This page gathers Poisson's ratio, estimated Vickers hardness and longitudinal speed of sound for 18 crystals that contain indium. None of these numbers are measured. They come from PET-OMat-S calculations run in UPET 0.3.1.

| crystal | Poisson's ratio | estimated Vickers hardness (GPa) | longitudinal speed of sound (km/s) |
|---|---|---|---|
| In6Sb5As (Cm) | 0.30 | 2.8 | 3.454 |
| In3SbAs2 (Imm2) | 0.28 | 3.3 | 3.675 |
| GaIn2SbAs2 (Cm) | 0.27 | 3.8 | 3.886 |
| Ga4InSb4P (R3m) | 0.26 | 3.8 | 3.901 |
| AlIn2B2Sb5 (C222_1) | 0.29 | 4.1 | 4.109 |
| GaIn4Sb2P3 (Imm2) | 0.28 | 3.9 | 4.118 |
| In5As3P2 (Imm2) | 0.27 | 4.3 | 4.214 |
| AlGa2In3As6 (P31m) | 0.26 | 4.5 | 4.268 |
| In5As2P3 (I-4m2) | 0.27 | 4.4 | 4.344 |
| Al2In5Sb2P5 (R3m) | 0.28 | 4.2 | 4.527 |
| AlGa2In2P5 (R3m) | 0.26 | 5.8 | 5.492 |
| AlGa2In2P5 (I-4m2) | 0.26 | 5.9 | 5.520 |
| AlGaIn10N12 (I-42m) | 0.29 | 9.2 | 5.684 |
| AlGaIn4N6 (Cm) | 0.28 | 10.5 | 6.065 |
| Al2Ga3InP6 (P-4m2) | 0.25 | 6.8 | 6.121 |
| Al2Ga2InP5 (I-4m2) | 0.26 | 6.6 | 6.152 |
| Ga2InN3 (Imm2) | 0.26 | 12.8 | 6.441 |
| Al3InP4 (P-43m) | 0.27 | 6.3 | 6.608 |

The estimated Vickers hardness ranges from 2.8 GPa for In6Sb5As up to 12.8 GPa for Ga2InN3. If you compare pairs of crystals, the one with the higher longitudinal speed of sound mostly also has the higher estimated Vickers hardness. Not every pair follows this. For Al3InP4 the longitudinal speed of sound is 6.608 km/s and the estimated Vickers hardness is 6.3 GPa. For AlGaIn4N6 they are 6.065 km/s and 10.5 GPa. So the higher longitudinal speed of sound here comes with the lower estimated Vickers hardness. The 3 crystals that contain nitrogen have a mean estimated Vickers hardness of 10.8 GPa. For the others the mean is 4.7 GPa.